The table below lists the substitution energy and distance to the site's neighbours of 11 point defects in crystals that contain bismuth. All values were calculated with MACE-MPA-0+D3(BJ) in MACE 0.3.16.

| crystal | crystal structure | defect | substitution energy (eV) | mean distance to neighbours (Å) |
|---|---|---|---|---|
| Bi4Te3S3 | – | As-doped, sheet, cell of 20 atoms | 1.218 | 2.80 |
| BiPO5 | Cc | Ge-doped, cell of 42 atoms | 1.023 | 2.35 |
| AlGaBiSb | R3m | Ge-doped, cell of 28 atoms | 0.556 | 2.48 |
| Bi2SO5 | Aem2 | Sn-doped, cell of 32 atoms | 0.302 | 2.46 |
| Pt2Bi2O7 | Fd-3m | Cd-doped, cell of 44 atoms | 0.245 | 2.45 |
| BiSbTe3 | R3m | Zn-doped, cell of 35 atoms | 0.124 | 2.94 |
| SrBi2O6 | P-31m | Cl-doped, cell of 27 atoms | 0.064 | 2.70 |
| Bi2Sb4Te9 | P-1 | Se-doped, cell of 30 atoms | −0.227 | 2.88 |
| MnBi2Te4 | – | Al-doped, sheet, cell of 28 atoms | −0.365 | 2.88 |
| BiSI | Pnma | Cl-doped, cell of 24 atoms | −0.377 | 2.90 |
| Bi2S3 | – | Br-doped, sheet, cell of 30 atoms | −0.686 | 3.13 |

Looking down the table, one sees that the substitution energy mostly runs opposite to the distance to the site's neighbours: crystals with a larger distance to the site's neighbours usually have a lower substitution energy. The trend does not hold for As-doped Bi4Te3S3 and Cd-doped Pt2Bi2O7. Although As-doped Bi4Te3S3 has the larger distance to the site's neighbours of the two (2.80 Å against 2.45 Å), its substitution energy is higher than that of Cd-doped Pt2Bi2O7 (1.218 eV against 0.245 eV). The tendency is broken again by Zn-doped BiSbTe3 and Al-doped MnBi2Te4. For Zn-doped BiSbTe3 we find a larger distance to the site's neighbours than for Al-doped MnBi2Te4, namely 2.94 Å against 2.88 Å, and yet a substitution energy of 0.124 eV, which is higher than the −0.365 eV found for Al-doped MnBi2Te4. Of all entries, As-doped Bi4Te3S3 shows the highest substitution energy, at 1.218 eV, while Br-doped Bi2S3 shows the lowest substitution energy, at −0.686 eV.